# Change in volume per atom and distance to the site's neighbours of point defects in crystals that contain copper

This table holds calculated values of the change in volume per atom and distance to the site's neighbours for 15 point defects in crystals that contain copper. The calculations were done in SevenNet at the SevenNet-l3i5 level.

| crystal | crystal structure | defect | change in volume (%) | mean distance to neighbours (Å) |
|---|---|---|---|---|
| CuO | P4_2/mmc | 25% Cl, +1% biaxial strain in the (001) plane | 8.33 | 2.187 |
| Cu2HgSnTe4 | I-42m | 10% Pb | 2.78 | 3.086 |
| LaCuSO | P4/nmm | Cl-doped, cell of 32 atoms | 2.03 | 3.091 |
| AlCuIr | Pmmm | Ag-doped, cell of 24 atoms | 1.91 | 2.891 |
| CuS | P6_3/mmc | 16.7% As | 1.80 | 2.350 |
| AlCuPt2 | P4/mmm | Au-doped, cell of 32 atoms | 1.42 | 2.772 |
| CaCuP | P6_3/mmc | Pd-doped, cell of 24 atoms | 1.21 | 2.398 |
| Al2CuIr | P6_3mc | Au-doped, cell of 32 atoms | 1.05 | 2.721 |
| Ni4CuAuSn2 | R-3m | Li-doped, cell of 32 atoms | 0.68 | 2.852 |
| GaCuO2 | P6_3/mmc | 12.5% Zn | 0.56 | 2.096 |
| Ti2CuAg | P4mm | Nb-doped, cell of 32 atoms | 0.44 | 2.923 |
| Ni5Cu3 | I4/mmm | 16.7% Mn | 0.22 | 2.497 |
| NiCuPd4Sn2 | Pmmm | 12.5% Pt | -0.02 | 2.800 |
| K5CuSb2 | R-3m | 14.3% Pb, +1.2% biaxial strain in the (0001) plane | -0.81 | 3.058 |
| CrCuS2 | R3m | Ni-doped, cell of 28 atoms | -0.81 | 2.253 |

The distance to the site's neighbours does not follow the change in volume per atom in any clear way across this table. For the 3 crystals that contain tin, the mean distance to the site's neighbours comes to 2.913 Å. The remaining crystals average 2.603 Å.